Crystals that contain yttrium: band gaps

Quantum ESPRESSO was used with PBE to calculate the band gaps of the 13 crystals that contain yttrium tabulated below. Before these calculations, all geometries had been optimised using r2SCAN. The mean atomic mass is not a calculated result. It follows directly from the chemical formula.

```
crystal           mean atomic mass (u)  band gap (eV)
YTaSiGe (Pmc2_1)                  92.6          0.000
Rb2Y2S3O (Pm)                     57.6          2.273
YScTaNbO8 (P2)                    44.6          3.728
Cs2Y2S3O (Pm)                     69.5          1.994
Y2AlIn3N6 (Amm2)                  52.8          0.544
YScSi2O7 (C2/c)                   27.5          4.481
YSF (R-3m)                        46.7          3.089
YTaO4 (P-4m2)                     55.6          2.439
YTaSi2 (Pmc2_1)                   81.5          0.000
Y2Tl2S3O (Pm)                     87.3          1.430
Y2O3 (Pccn)                       45.2          3.228
Y2O3 (P4_2/mcm)                   45.2          0.597
Y2O3 (P-42_1c)                    45.2          3.493
```

On the whole, band gap and mean atomic mass move in opposite directions: where the band gap is larger, the mean atomic mass tends to be lower. The trend does not hold for YTaO4 and Y2O3 (P4_2/mcm). Although YTaO4 has the larger band gap of the two (2.439 eV versus 0.597 eV), its mean atomic mass of 55.6 u is higher than that of Y2O3 (P4_2/mcm) (45.2 u).

Users should expect the PBE band gaps to be smaller, as a rule, than measured values. Calculations of this kind cannot tell whether every crystal listed here can be made. Some are known only as theoretical structures.